Each row is one of 9 point defects in crystals that contain germanium, and the columns give its defect formation energy, outward shift of the neighbours, maximum shift of a host atom and maximum gap near the Fermi level as calculated with PBE using VASP.

```
crystal        crystal structure                                             defect  defect formation energy (eV)  mean outward shift of neighbours (Å)  max. shift of a host atom (Å)  max. gap near the Fermi level (eV)
Hf4Si2GeSnO16              P-4m2         Hf vacancy (site 1 of 3), cell of 23 atoms                        16.058                                 0.239                          1.414                                 2.9
Si2Ge3SnN8                    Pm  Sn-on-Si antisite (site 2 of 2), cell of 28 atoms                         4.220                                 0.208                          0.489                                 1.9
Si3Ge3N8                      Pm         Si vacancy (site 3 of 3), cell of 27 atoms                        10.950                                 0.138                          0.270                                 2.2
Mg2SiGeO6                     R3  Ge-on-Mg antisite (site 1 of 2), cell of 40 atoms                         5.285                                 0.112                          0.152                                 2.6
Si2GeSn3N8                    Pm  Ge-on-Si antisite (site 2 of 2), cell of 28 atoms                         2.034                                 0.090                          0.115                                 1.1
Si3GeSn2N8                    Pm          N vacancy (site 8 of 8), cell of 27 atoms                         4.644                                -0.013                          0.145                                 1.2
SiGe5N8                      I-4         Ge vacancy (site 2 of 2), cell of 27 atoms                         7.744                                -0.021                          0.075                                 1.2
Si2GeN4                       Pm          N vacancy (site 4 of 8), cell of 27 atoms                         4.330                                -0.065                          0.220                                 1.3
GeSnO4                    P2_1/c                Ge-on-Sn antisite, cell of 24 atoms                         0.874                                -0.107                          0.123                                 0.3
```

The largest maximum gap near the Fermi level in the table belongs to the Hf vacancy in Hf4Si2GeSnO16 (2.9 eV), the smallest to the Ge-on-Sn antisite in GeSnO4 (0.3 eV). As a rule, the larger the maximum shift of a host atom, the larger the maximum gap near the Fermi level, though not without exceptions. An exception is the Sn-on-Si antisite in Si2Ge3SnN8: its maximum shift of a host atom is larger than that of the Ge-on-Mg antisite in Mg2SiGeO6 (0.489 Å against 0.152 Å), yet its maximum gap near the Fermi level is smaller (1.9 eV against 2.6 eV). The Ge-on-Sn antisite in GeSnO4 and the Ge vacancy in SiGe5N8 also break the trend. Of the two, the Ge-on-Sn antisite in GeSnO4 has the larger maximum shift of a host atom, 0.123 Å compared with 0.075 Å, yet its maximum gap near the Fermi level, 0.3 eV, is smaller than that of the Ge vacancy in SiGe5N8, 1.2 eV. All defects here are neutral. Their energies assume that atoms are exchanged with the pure elements.